The table lists the Young's modulus, volume per atom and density of 15 crystals of space group Im-3m, calculated with PBEsol in VASP 6.6.1.

| crystal | Young's modulus (GPa) | volume per atom (Å³) | density (g/cm³) |
|---|---|---|---|
| Cs4IBr3 | 22.4 | 40.5 | 4.6 |
| Se3S | 33.9 | 20.4 | 5.5 |
| Sc4Cu3Ag | 104.7 | 17.4 | 5.7 |
| Sc4Cu3Ru | 123.5 | 16.4 | 6.0 |
| Sc4CuAg3 | 89.3 | 18.7 | 6.3 |
| Al4Ni3Ru | 209.5 | 12.1 | 6.6 |
| Al4Co3Ru | 325.2 | 11.8 | 6.8 |
| Mg3CdAg4 | 78.7 | 17.8 | 7.2 |
| Sc4AgRh3 | 95.9 | 16.9 | 7.3 |
| Al4NiRu3 | 285.9 | 12.8 | 7.6 |
| Mg4Tl3Ag | 20.4 | 21.9 | 7.8 |
| Y4CdHg3 | 73.0 | 24.7 | 9.0 |
| Fe4Co3Pt | 152.3 | 11.7 | 10.5 |
| Ga4Co3Ir | 180.1 | 12.2 | 11.0 |
| Al3GaIr4 | 262.4 | 13.5 | 14.2 |

Al4Co3Ru has the highest Young's modulus in the table (325.2 GPa). The lowest Young's modulus is found for Mg4Tl3Ag (20.4 GPa). With some exceptions, the crystals with larger volumes per atom are those with lower Young's moduli. The tendency does not hold for Al4NiRu3 and Fe4Co3Pt. The volume per atom of Al4NiRu3, 12.8 Å³, is larger than that of Fe4Co3Pt, 11.7 Å³, but its Young's modulus, 285.9 GPa, is higher than the 152.3 GPa of Fe4Co3Pt. Among the 4 crystals that contain aluminium, the Young's modulus averages 270.8 GPa, and among the others it averages 88.6 GPa. Although the volume per atom of Al4Co3Ru (11.8 Å³) is close to that of Fe4Co3Pt (11.7 Å³), the Young's modulus of Al4Co3Ru is 325.2 GPa, clearly different from the 152.3 GPa of Fe4Co3Pt.